The values below are calculated, not measured. They give the formation energy and mean nearest-neighbour distance of 16 crystals that contain cadmium, from MACE-MPA-0 runs in MACE.

| crystal | structure | formation energy (eV/atom) | mean nearest-neighbour distance (Å) |
|---|---|---|---|
| NaCdSi | P4/nmm | 0.10 | 2.892 |
| HfCd | P4/nmm | −0.10 | 3.093 |
| Zn2CdGeO4 | Pm | −1.32 | 2.000 |
| Cd8Te5Se3 | Pm | −0.53 | 2.767 |
| Cd3Pb3SeS5 | P3m1 | −0.50 | 2.689 |
| MgZn2Cd2O5 | R3m | −1.59 | 2.035 |
| CdSi2SnO7 | C2 | −2.34 | 1.733 |
| Cd2BiPTe6 | P31m | −0.09 | 2.812 |
| Sc4ZnCdO8 | F-43m | −3.01 | 2.097 |
| CdTiO3 | Pna2_1 | −2.38 | 1.966 |
| MnCdTe2 | C2/m | −0.23 | 2.941 |
| Zn3CdTe4 | R3m | −0.48 | 2.708 |
| Mg2ZnCdO4 | P-4m2 | −2.05 | 2.025 |
| Cd2TeSe | P3m1 | −0.55 | 2.750 |
| CaLa2CdAg4 | P4/mmm | −0.30 | 3.214 |
| Cd2CuAuSi2 | F222 | 0.18 | 2.664 |

The table shows a trend. When the formation energy is higher, the mean nearest-neighbour distance is mostly larger too. Compare Cd2CuAuSi2 and CaLa2CdAg4: formation energy 0.18 eV/atom and −0.30 eV/atom, mean nearest-neighbour distance 2.664 Å and 3.214 Å. Here the crystal with the higher formation energy has the smaller mean nearest-neighbour distance, against the trend. Compare Zn2CdGeO4 with Sc4ZnCdO8 as well. Their formation energies are −1.32 eV/atom and −3.01 eV/atom, so the formation energy of Zn2CdGeO4 is higher. Their mean nearest-neighbour distances are 2.000 Å and 2.097 Å. The mean nearest-neighbour distance of Zn2CdGeO4 is thus smaller, which again goes against the trend.